The table below lists the gap between filled and empty levels, maximum atomic spin moment and maximum shift of a host atom of 9 point defects in crystals that contain calcium, which I calculated with PBEsol in VASP.

```
crystal,crystal structure,defect,gap between filled and empty levels (eV),max. spin moment of an atom (μB),max. shift of a host atom (Å)
CaCl2,Pnnm,"Cl vacancy, cell of 23 atoms",0.679,0.05,0.14
CaMgC2O6,R-3,"Mg vacancy, cell of 39 atoms",0.027,0.14,0.19
SrCaF4,R-3m,"Ca vacancy, cell of 23 atoms",0.000,0.19,0.20
CsCaF3,cubic perovskite,"Ca vacancy, cell of 34 atoms",0.000,0.21,0.28
Ba2CaWO6,I4/m,"Ba vacancy, cell of 29 atoms",0.000,0.26,0.29
CaCdO2,P-4m2,"Ca vacancy, cell of 31 atoms",0.000,0.28,0.31
K3Ca2SbO6,Fddd,"Ca vacancy, cell of 23 atoms",0.000,0.25,0.20
CaNi2O4,I4_1/a,"Ca vacancy, cell of 27 atoms",0.000,0.73,1.17
NaCaSiHO4,P2_1,"Na vacancy, cell of 31 atoms",0.000,0.15,0.33
```

Where the maximum shift of a host atom is larger, the gap between filled and empty levels is mostly smaller.